Calculations with MACE-MPA-0 in MACE 0.3.16 gave the formation energy, volume per atom and density listed here for 14 crystals that contain nitrogen. No calculation is needed for the mean atomic mass, which follows from the formula.

```
crystal,formation energy (eV/atom),volume per atom (Å³),density (g/cm³),mean atomic mass (u)
AlGaIn3As3N2 (Cm),-0.2082,20.613,5.6,69.39
YGaN2 (R-3m),-0.7869,12.177,6.4,46.66
Si2GeN4 (Imma),-0.6251,8.991,4.9,26.40
BC2N (Pmm2),-0.2121,5.962,3.4,12.21
Ta2VCN2 (Amm2),-0.7014,11.079,11.3,75.48
HfTi3N4 (P4/mmm),-1.7766,10.235,7.7,47.26
Al4Ga4As5PN2 (Cm),-0.4312,19.451,4.4,51.28
Mo2N (R-3m),-0.2215,11.857,9.6,68.64
ScAl5In2N8 (P2/m),-0.8572,10.017,5.4,32.60
ZrHfN2 (P3m1),-1.7881,11.963,10.3,74.43
ScGaBN3 (P3m1),-0.6713,10.537,4.4,27.92
Ge2SiN4 (spinel),-0.2622,9.593,5.7,32.77
ScAlB2N4 (Pm),-1.0323,8.723,3.6,18.70
Zr5HfN6 (P-6m2),-1.7107,12.168,8.2,59.89
```

The density is highest for Ta2VCN2 (11.3 g/cm³) and lowest for BC2N (3.4 g/cm³). Across the table, the mean atomic mass tends to be higher in crystals whose density is higher. The tendency does not hold for HfTi3N4 and AlGaIn3As3N2. Although the density of HfTi3N4, 7.7 g/cm³, is higher than that of AlGaIn3As3N2, 5.6 g/cm³, its mean atomic mass of 47.26 u is lower than the 69.39 u of AlGaIn3As3N2. Although its atoms are heavier, AlGaIn3As3N2 is less dense than HfTi3N4. The reason is the volume per atom: 20.613 Å³ for AlGaIn3As3N2 against 10.235 Å³ for HfTi3N4. Density is mean atomic mass over volume per atom, and here the volume outweighs the mass. The same holds for Ge2SiN4 and Al4Ga4As5PN2: although the density of Ge2SiN4 is higher, at 5.7 g/cm³ against 4.4 g/cm³ for Al4Ga4As5PN2, the mean atomic mass of Ge2SiN4 is lower, at 32.77 u against 51.28 u. The volume per atom of Al4Ga4As5PN2 is 19.451 Å³, against 9.593 Å³ for Ge2SiN4. This explains why Al4Ga4As5PN2 is the less dense crystal despite its heavier atoms, since density is mean atomic mass over volume per atom. Of the crystals, 3 contain boron. Their mean density is 3.8 g/cm³, compared with 7.2 g/cm³ for the remainder. AlGaIn3As3N2 and Ge2SiN4 have nearly the same density, 5.6 g/cm³ and 5.7 g/cm³, but clearly different mean atomic masses, 69.39 u and 32.77 u.